The table below lists the outward shift of the neighbours, maximum shift of a host atom and defect formation energy of 10 point defects in crystals that contain arsenic. I calculated all values with r2SCAN in VASP.

```
crystal     crystal structure                                               defect  mean outward shift of neighbours (Å)  max. shift of a host atom (Å)  defect formation energy (eV)
Si3As4                  P-43m                         As vacancy, cell of 27 atoms                                 -0.53                          1.601                          2.51
Al4InAs2P3                R3m  P vacancy (next to 3 Al and 1 In), cell of 29 atoms                                 -0.16                          0.728                          4.21
RuAs2                    Pnnm                         Ru vacancy, cell of 23 atoms                                 -0.06                          0.151                          3.33
Ta2Nb2AsP3                 Cm            P vacancy (site 3 of 3), cell of 23 atoms                                  0.03                          0.072                          4.62
BAs                         –            As-on-B antisite, sheet, cell of 32 atoms                                  0.04                          0.638                         -0.32
Na6AsPS8                  P-4           Na vacancy (site 3 of 4), cell of 31 atoms                                  0.08                          0.316                          3.31
Ga7Sb2As4P                R3m    As-on-Ga antisite (site 5 of 7), cell of 42 atoms                                  0.13                          0.155                          2.29
Ga5InSbAs5               P3m1    As-on-Ga antisite (site 5 of 5), cell of 36 atoms                                  0.14                          0.159                          2.11
LaOs4As12                Im-3                  As-on-Os antisite, cell of 34 atoms                                  0.15                          0.156                          2.35
AlBSbAs                   R3m                   Al-on-B antisite, cell of 28 atoms                                  0.26                          0.270                         -2.59
```

Crystals with a larger outward shift of the neighbours mostly turn out to have a lower defect formation energy. The rule does not hold for the P vacancy in Ta2Nb2AsP3 compared with the As vacancy in Si3As4. Its outward shift of the neighbours is larger (0.03 Å versus -0.53 Å), but its defect formation energy is higher (4.62 eV versus 2.51 eV). The 3 crystals that contain antimony have a mean outward shift of the neighbours of 0.18 Å, the others one of -0.06 Å. If I sort the table by outward shift of the neighbours, the Al-on-B antisite in AlBSbAs comes out on top at 0.26 Å and the As vacancy in Si3As4 at the bottom at -0.53 Å.

The defects carry no charge, and their energies refer to atoms exchanged with the pure elements.